### Table of minimum direct gaps for crystals with the zinc-blende structure

The table below lists the minimum direct gaps of 18 crystals with the zinc-blende structure, which I calculated with PBEsol in Elk 10.4.9. The crystal structures were relaxed beforehand with PBE. Mean atomic masses are taken from the formulas, not from the calculations.

| crystal | minimum direct gap (eV) | mean atomic mass (u) |
|---|---|---|
| HfC | 0.24 | 95 |
| YN | 2.13 | 51 |
| GaN | 1.50 | 42 |
| SnC | 0.63 | 65 |
| CdSe | 0.37 | 96 |
| PbSe | 1.12 | 143 |
| ZnSe | 1.03 | 72 |
| AlAs | 1.67 | 51 |
| MgSe | 2.39 | 52 |
| SiGe | 1.30 | 50 |
| TiGe | 0.21 | 60 |
| SiC | 4.44 | 20 |
| TiC | 0.39 | 30 |
| AlP | 2.98 | 29 |
| ZnTe | 0.98 | 96 |
| CdTe | 0.47 | 120 |
| BAs | 3.21 | 43 |
| AlN | 3.93 | 20 |

- No crystal in the table exceeds SiC in minimum direct gap (4.44 eV), and none falls below TiGe (0.21 eV).
- Sorting the table by minimum direct gap puts most crystals in roughly the reverse order by mean atomic mass, so a larger minimum direct gap usually means a lower mean atomic mass.
- An example against the trend: PbSe has a larger minimum direct gap than TiGe, 1.12 eV compared with 0.21 eV, and still a higher mean atomic mass, 143 u compared with 60 u.
- Taking only the 3 crystals that contain aluminium, I get a mean minimum direct gap of 2.86 eV, compared with 1.36 eV for all other entries.
- The minimum direct gap goes down step by step in AlN 3.93 eV, AlP 2.98 eV, AlAs 1.67 eV, as one element is exchanged for the element below it in the same group.